**A look at the Young's modulus and bulk modulus of crystals that contain chromium**

Using MACE and MACE-MPA-0, I worked out the Young's modulus and bulk modulus of 8 crystals that contain chromium. The results are gathered in the table.

```
crystal   structure  Young's modulus (GPa)  bulk modulus (GPa)
VCrS4        P222_1                     24                  18
Cr2Mo5         Fmmm                    317                 299
NbCr2WN2       P4mm                    256                 246
Ti3Cr2N5       C2/m                    306                 236
CrSn2        P6_422                     30                  42
CrInO3       Pna2_1                    205                 177
Ta3CrC2    P6_3/mmc                    257                 233
CrFe2B3        Amm2                    426                 233
```

The Young's modulus and the bulk modulus largely move in step: the higher the one, the higher the other, as a rule. CrFe2B3 and NbCr2WN2 break the pattern. With 426 GPa, CrFe2B3 has the higher Young's modulus (against 256 GPa for NbCr2WN2), while its bulk modulus of 233 GPa is lower than the 246 GPa of NbCr2WN2. The Young's moduli range from 24 GPa for VCrS4 up to 426 GPa for CrFe2B3.